Maximum zone-centre phonon frequency without LO shift, minimum direct gap, formation energy and minimum optical phonon frequency across crystals of space group I-4m2

The table below lists maximum zone-centre phonon frequency without LO shift, minimum direct gap, formation energy and minimum optical phonon frequency for 8 crystals of space group I-4m2. All values were calculated with PBE in SIESTA 5.4.2.

| crystal | max. phonon at Γ, no LO shift (cm⁻¹) | minimum direct gap (eV) | formation energy (eV/atom) | min. optical phonon at Γ (cm⁻¹) |
|---|---|---|---|---|
| HfTiO4 | 663.44 | 2.465 | −3.31 | −148 |
| CsGaF4 | 579.18 | 5.373 | −2.74 | −31 |
| Sc2GeSe4 | 242.04 | 0.762 | −1.26 | −38 |
| Mg2ZnSe2S | 342.48 | 2.123 | −1.12 | 74 |
| Zn4CdS5 | 335.45 | 1.901 | −0.87 | 48 |
| ZnCd2Se2S | 265.67 | 0.882 | −0.65 | 48 |
| AlIn2AsP2 | 386.72 | 0.809 | −0.34 | 55 |
| SiGe | 460.95 | 0.649 | 0.32 | 73 |

Formation energy and minimum direct gap mostly move in opposite directions. Where the formation energy is higher, the minimum direct gap is usually smaller. Zn4CdS5 is one case that doesn't fit. Its formation energy of −0.87 eV/atom is higher than the −1.26 eV/atom of Sc2GeSe4. Its minimum direct gap of 1.901 eV is larger than the 0.762 eV of Sc2GeSe4. The formation energy of SiGe is the highest here, 0.32 eV/atom. The formation energy of HfTiO4 is the lowest, −3.31 eV/atom.

Please read the negative entries in the phonon table as imaginary frequencies. Each of them shows that the structure is not stable in this form.